## Young's modulus, lattice parameter a and longitudinal speed of sound across crystals with the cubic perovskite structure that contain oxygen

The table lists Young's modulus, lattice parameter a and longitudinal speed of sound for 18 crystals with the cubic perovskite structure that contain oxygen. All values were calculated with MACE-MPA-0 in MACE 0.3.16.

```
crystal,Young's modulus (GPa),a (Å),longitudinal speed of sound (km/s)
LiNbO3,213.75,3.9943,8.63
YAlO3,314.04,3.7114,8.25
CaGeO3,278.96,3.7870,7.94
TiInO3,188.72,3.9384,7.33
SrGeO3,289.45,3.8538,7.32
AlGaO3,186.96,3.7116,7.26
BaSiO3,254.95,3.8439,7.10
TiSnO3,206.96,3.9435,7.08
GdTiO3,192.97,3.9167,6.61
ZrSnO3,155.27,4.1876,6.36
CaTaO3,155.09,4.0204,6.26
AlBiO3,262.83,3.8066,6.23
GdGaO3,226.02,3.8562,6.15
ScInO3,128.17,4.0938,6.07
PbTiO3,228.80,3.9750,6.07
MgPbO3,131.09,4.1749,5.49
ScPbO3,117.91,4.1363,5.09
InPbO3,96.15,4.2069,4.12
```

Sort the rows by lattice parameter a, and the Young's modulus mostly falls. Compare PbTiO3 with AlGaO3. The lattice parameter a is 3.9750 Å for PbTiO3 and 3.7116 Å for AlGaO3. The Young's modulus is 228.80 GPa and 186.96 GPa. So PbTiO3 has the larger lattice parameter a and yet the higher Young's modulus. YAlO3 and AlGaO3 have nearly the same lattice parameter a, 3.7114 Å and 3.7116 Å. Their Young's modulus differs clearly, 314.04 GPa against 186.96 GPa.